A table of sheets that contain sulfur with their work function and density of states near the Fermi level

The table below lists the work function and density of states near the Fermi level of 15 sheets that contain sulfur, all calculated with LDA in Quantum ESPRESSO 7.5. All crystal structures were first relaxed with PBE+D3(BJ), and the calculations were then done on those structures.

```
crystal	form	work function (eV)	DOS within 0.2 eV of the Fermi level (states/eV per atom)
TiS2	4 layers	6.091	0.2
Ta2SiS2	2 layers	5.311	0.4
ReMoS4	2 layers	4.678	0.5
ReWS4	2 layers	4.543	0.5
HfMoS4	2 layers	6.397	0.5
TaNbSe2S2	2 layers	5.276	0.5
VMoS4	2 layers	6.234	0.5
TiMoS4	2 layers	6.388	0.6
TiPS3	single layer	4.461	0.6
ReSeS	4 layers	4.507	0.7
VS2	parallel, S over V	5.755	0.7
TaS2	4 layers	6.206	0.7
VSeS	2 layers	5.207	0.7
NbS2	4 layers	6.360	0.9
NbSeS	4 layers	5.887	0.9
```

The largest work function in the table belongs to HfMoS4 (6.397 eV). The smallest belongs to TiPS3 (4.461 eV). Plotting work function against density of states near the Fermi level for this table would show a scatter without a clear trend.